Calculated Poisson's ratio, band gap and elastic constant C44 of crystals of three elements

The table lists the Poisson's ratio, band gap and elastic constant C44 of 6 crystals of three elements, calculated with LDA in Quantum ESPRESSO 7.5. LDA usually gives band gaps smaller than those measured.

```json
[
  {"crystal": "NaMoO3 (cubic perovskite)", "Poisson's ratio": 0.2929, "band gap (eV)": 0.00, "C44 (GPa)": 70.58},
  {"crystal": "BaTiO3 (R3m)", "Poisson's ratio": 0.2875, "band gap (eV)": 2.13, "C44 (GPa)": 55.91},
  {"crystal": "AlRu2W (Heusler)", "Poisson's ratio": 0.4029, "band gap (eV)": 0.00, "C44 (GPa)": 129.39},
  {"crystal": "HfInPd2 (Heusler)", "Poisson's ratio": 0.3942, "band gap (eV)": 0.00, "C44 (GPa)": 77.24},
  {"crystal": "InBN2 (P-4m2)", "Poisson's ratio": 0.2792, "band gap (eV)": 0.91, "C44 (GPa)": 127.43},
  {"crystal": "InCuO2 (P6_3/mmc)", "Poisson's ratio": 0.3757, "band gap (eV)": 0.56, "C44 (GPa)": 18.22}
]
```

A larger band gap mostly goes with a lower Poisson's ratio in these crystals. The trend does not hold for BaTiO3 relative to InBN2: band gap 2.13 eV against 0.91 eV, Poisson's ratio 0.2875 against 0.2792. The crystal with the larger band gap thus has the higher Poisson's ratio.